### Computed transverse speed of sound and longitudinal speed of sound across crystals of two elements

Calculations with EAM in LAMMPS gave the transverse speed of sound and longitudinal speed of sound of 9 crystals of two elements, which are listed here.

```
crystal             transverse speed of sound (km/s)  longitudinal speed of sound (km/s)
MgAu3 (Cu3Au type)                              1.38                                 3.4
CuPd3 (Pmmm)                                    2.08                                 4.7
Ta5Mo3 (P4/mmm)                                 2.36                                 4.7
Fe5Ni2 (C2/m)                                   2.19                                 4.8
Co3Cu5 (P2/m)                                   2.57                                 4.9
Co3Pd (Cmmm)                                    2.47                                 5.1
Ti4W5 (P-3m1)                                   2.86                                 5.4
TaMo3 (Fm-3m)                                   3.00                                 5.8
Mg7Ti (Fm-3m)                                   3.14                                 6.0
```

Where the longitudinal speed of sound is higher, the transverse speed of sound is usually higher as well. Fe5Ni2 and Ta5Mo3 run against this tendency: Fe5Ni2 has the higher longitudinal speed of sound (4.8 km/s against 4.7 km/s), yet its transverse speed of sound is lower (2.19 km/s against 2.36 km/s). At 6.0 km/s, the longitudinal speed of sound of Mg7Ti is the highest in the set. That of MgAu3, 3.4 km/s, is the lowest.